The table below lists the calculated formation energy, maximum atomic spin moment, density and volume per atom of 10 crystals that contain manganese, obtained with LDA in CP2K.

```
crystal                formation energy (eV/atom)  max. spin moment of an atom (μB)  density (g/cm³)  volume per atom (Å³)
MnB (Pnma)                                -0.5746                             1.914              6.9                  7.87
MnSbTe3 (C2/m)                            -0.0115                             3.251              6.6                 28.15
MnCoSe (half-Heusler)                     -0.0538                             3.648              7.8                 13.76
MnHSe2 (Cmcm)                             -0.2632                             3.713              5.2                 17.12
MgMnTeSe (Pmm2)                           -0.5342                             4.459              4.3                 27.29
MnZnTe2 (Cm)                              -0.1709                             4.482              5.6                 28.02
MnAlCdAgO4 (I-4)                          -1.6810                             4.493              5.9                 12.97
ZrMn2SnO6 (R3)                            -2.2871                             4.608              6.1                 11.40
MnI2 (C2/m)                               -0.7458                             4.647              5.5                 30.89
MgMnSeS (Pmm2)                            -0.8169                             4.680              3.4                 23.01
```

The maximum atomic spin moment ranges from 1.914 μB for MnB up to 4.680 μB for MgMnSeS. Next, set formation energy against maximum atomic spin moment. On the whole, the crystals with a higher formation energy are those with a smaller maximum atomic spin moment. MnZnTe2 runs against this trend. Its formation energy is higher than that of MnB (-0.1709 eV/atom against -0.5746 eV/atom), yet its maximum atomic spin moment is larger (4.482 μB against 1.914 μB).